The table lists the gap between filled and empty levels and maximum shift of a host atom of 10 point defects in crystals that contain nitrogen, all calculated with PBE in VASP.

```
crystal,crystal structure,defect,gap between filled and empty levels (eV),max. shift of a host atom (Å)
GaN,wurtzite,"Ga interstitial, cell of 37 atoms",0.000,0.86
Sc6GaIn2N9,P-31m,"N vacancy (site 3 of 3), cell of 35 atoms",0.000,0.11
AlBPN,P3m1,"B-on-P antisite, −1% biaxial strain in the (0001) plane, cell of 36 atoms",0.000,0.26
Mg2SiSnN4,I-4,"Si vacancy, cell of 31 atoms",0.000,0.38
SiGe5N8,F-43m,"Ge vacancy (4-fold site), cell of 27 atoms",0.118,0.24
AlIn3N4,Pm,"In vacancy (site 2 of 3), cell of 31 atoms",0.211,0.25
AlGa4InN6,P3m1,"In-on-Ga antisite (site 2 of 4), cell of 36 atoms",0.770,0.19
YAl2GaN4,P-42m,"Ga-on-Al antisite, cell of 32 atoms",1.665,0.07
Si3Ge3N8,R3,"Ge-on-Si antisite, cell of 28 atoms",2.736,0.10
Si2GeN4,P2_1/m,"Ge-on-Si antisite (site 1 of 2), cell of 28 atoms",3.459,0.09
```

On average, the gap between filled and empty levels is 2.104 eV for the 3 crystals that contain germanium and 0.378 eV for the rest. Crystals with a larger maximum shift of a host atom mostly have a smaller gap between filled and empty levels. With a maximum shift of a host atom of 0.25 Å, the In vacancy in AlIn3N4 exceeds the N vacancy in Sc6GaIn2N9 (0.11 Å) in this respect, yet the gap between filled and empty levels of the In vacancy in AlIn3N4, 0.211 eV, is larger than that of the N vacancy in Sc6GaIn2N9, 0.000 eV.